The following table covers 7 crystals of space group P2_1/c and gives their density and mean nearest-neighbour distance as calculated with PET-MAD-S 1.6+D3(BJ) in UPET.

| crystal | density (g/cm³) | mean nearest-neighbour distance (Å) |
|---|---|---|
| BiBr3 | 5.29 | 2.872 |
| RbInBr4 | 4.25 | 2.746 |
| SnBr4 | 4.02 | 2.454 |
| PdPtSe2S2 | 6.94 | 2.289 |
| C5Cl4 | 2.04 | 1.536 |
| HgH6C2 | 4.00 | 1.203 |
| H4CSN2 | 1.39 | 1.143 |

Crystals with a larger mean nearest-neighbour distance mostly have a higher density as well. The trend fails for RbInBr4 against PdPtSe2S2: RbInBr4 leads in mean nearest-neighbour distance (2.746 Å against 2.289 Å), but its density is lower (4.25 g/cm³ against 6.94 g/cm³).